For 10 crystals that contain tin I calculated the band gap and effective electron mass with PBE+D3(BJ) in VASP. The results are in the table that follows. All structures used here had already been relaxed with PBE.

\begin{tabular}{lrrr}
\hline
crystal & structure & band gap (eV) & electron mass (mₑ) \\
\hline
Zn4SiGeSn2O12 & R3 & 1.46 & 0.2 \\
Si2GeSnO8 & C2 & 3.29 & 0.6 \\
Si4SnC5 & P3m1 & 0.62 & 0.3 \\
SnSiO4 & C222\_1 & 2.96 & 0.6 \\
CsRbSn2Br6 & P4/mmm & 0.65 & 0.1 \\
Si5SnC6 & P31m & 2.47 & 0.4 \\
Si4SnC5 & I-4m2 & 1.14 & 0.3 \\
SnO2 & C222\_1 & 2.05 & 0.5 \\
ZnSnO3 & C2/m & 0.64 & 0.2 \\
Zn2GeSnO6 & R3 & 1.63 & 0.2 \\
\hline
\end{tabular}

- Of all entries, Si2GeSnO8 shows the largest band gap (3.29 eV), while Si4SnC5 (P3m1) shows the smallest band gap (0.62 eV).
- In general, a larger band gap goes with a larger effective electron mass in this set, with some exceptions.
- I find that Zn4SiGeSn2O12 and Si4SnC5 (P3m1) break the tendency. Zn4SiGeSn2O12 has the larger band gap (1.46 eV to 0.62 eV), while its effective electron mass, 0.2 mₑ, is smaller than that of Si4SnC5 (P3m1), 0.3 mₑ.